# Reading a table of mean nearest-neighbour distance and Fermi velocity for crystals of space group R3m

We calculated the mean nearest-neighbour distance and Fermi velocity of 10 crystals of space group R3m with PBEsol, running the calculations in VASP. The table gathers the results.

| crystal | mean nearest-neighbour distance (Å) | mean Fermi velocity (×10⁵ m/s) |
|---|---|---|
| TiTaCN | 2.1502 | 6.82 |
| GaInSbN | 2.1816 | 5.28 |
| NiCu2Ag | 2.5133 | 5.36 |
| Al2CuAg | 2.6212 | 9.06 |
| CoAgBr2 | 2.4388 | 1.61 |
| NbAlSiC | 2.2419 | 5.86 |
| CrGeTeSe | 2.7219 | 6.66 |
| CdSnAsN | 2.3258 | 3.92 |
| Fe2NiPt | 2.5092 | 2.81 |
| SiGe2Pb | 2.4798 | 6.02 |

For mean nearest-neighbour distance, the table runs from 2.1502 Å for TiTaCN up to 2.7219 Å for CrGeTeSe. If you look for a link between Fermi velocity and mean nearest-neighbour distance here, you will not find a clear one.